# Table of density of states near the Fermi level and maximum atomic spin moment for a set of point defects in crystals that contain vanadium

The table below lists the density of states near the Fermi level and maximum atomic spin moment of 9 point defects in crystals that contain vanadium, all calculated with LDA in GPAW 26.7.0. The geometries used here come from an earlier relaxation with PBE+D3(BJ).

```
crystal	crystal structure	defect	DOS within 0.4 eV of the Fermi level (states/eV per atom)	max. spin moment of an atom (μB)
VWSe4	P-6m2	Sc-doped, cell of 24 atoms	0.59	0.71
VSbSe4	P-6m2	25% Cl	0.41	0.80
VWS4	P-6m2	6.25% Br	0.32	0.00
VW2MoS8	P3m1	12.5% Sb	0.33	0.05
VMoS4	P-6m2	In-doped, cell of 24 atoms	0.43	0.02
TaVSe4	P-6m2	25% Sb, −0.8% biaxial strain in the (0001) plane	0.83	0.43
VWSe2S2	P3m1	25% As	0.58	0.36
VMoSe2S2	P-6m2	25% Cl	0.34	0.00
VW3S8	P-6m2	16.7% Bi	0.30	0.01
```

There is a general tendency for a higher density of states near the Fermi level to come with a larger maximum atomic spin moment, with some exceptions. Compare VSbSe4 with 25% Cl with TaVSe4 with 25% Sb: the maximum atomic spin moment is larger for VSbSe4 with 25% Cl (0.80 μB against 0.43 μB), while the density of states near the Fermi level is lower (0.41 states/eV per atom against 0.83 states/eV per atom). The mean density of states near the Fermi level is 0.38 states/eV per atom among the 6 crystals that contain sulfur and 0.61 states/eV per atom among the rest.